### Elastic constant C11 and longitudinal speed of sound of crystals of four elements

Below are the elastic constant C11 and longitudinal speed of sound of 11 crystals of four elements. The calculations used PBEsol as implemented in the unnamed plane-wave code.

```json
[
  {"crystal": "GaInCdTe4 (I-4)", "C11 (GPa)": 42.87, "longitudinal speed of sound (km/s)": 2.945},
  {"crystal": "LaBiTeO2 (I4mm)", "C11 (GPa)": 151.71, "longitudinal speed of sound (km/s)": 3.811},
  {"crystal": "Zn4Te2SeS (P3m1)", "C11 (GPa)": 94.30, "longitudinal speed of sound (km/s)": 4.162},
  {"crystal": "MgCdSeS (P3m1)", "C11 (GPa)": 76.53, "longitudinal speed of sound (km/s)": 4.277},
  {"crystal": "ZnAlPSe (R3m)", "C11 (GPa)": 133.44, "longitudinal speed of sound (km/s)": 5.639},
  {"crystal": "Zr6AlSnC2 (Fm-3m)", "C11 (GPa)": 244.92, "longitudinal speed of sound (km/s)": 5.809},
  {"crystal": "Ba2HfTaO6 (Fm-3m)", "C11 (GPa)": 359.63, "longitudinal speed of sound (km/s)": 5.948},
  {"crystal": "Zn2GaIn3O8 (R-3m)", "C11 (GPa)": 247.03, "longitudinal speed of sound (km/s)": 6.041},
  {"crystal": "LaTaGe2O8 (I-4m2)", "C11 (GPa)": 319.27, "longitudinal speed of sound (km/s)": 6.417},
  {"crystal": "Ba2ScSbO6 (P4/mmm)", "C11 (GPa)": 286.44, "longitudinal speed of sound (km/s)": 6.446},
  {"crystal": "SiBPN4 (R3)", "C11 (GPa)": 444.37, "longitudinal speed of sound (km/s)": 11.409}
]
```

Compared pair by pair, the crystal whose longitudinal speed of sound is higher usually has the higher elastic constant C11 too. MgCdSeS and LaBiTeO2 go against this tendency. MgCdSeS has the higher longitudinal speed of sound (4.277 km/s against 3.811 km/s), yet its elastic constant C11 is lower: 76.53 GPa against 151.71 GPa. Averaged over the 3 crystals that contain tellurium, the longitudinal speed of sound is 3.639 km/s. For the rest it is 6.498 km/s.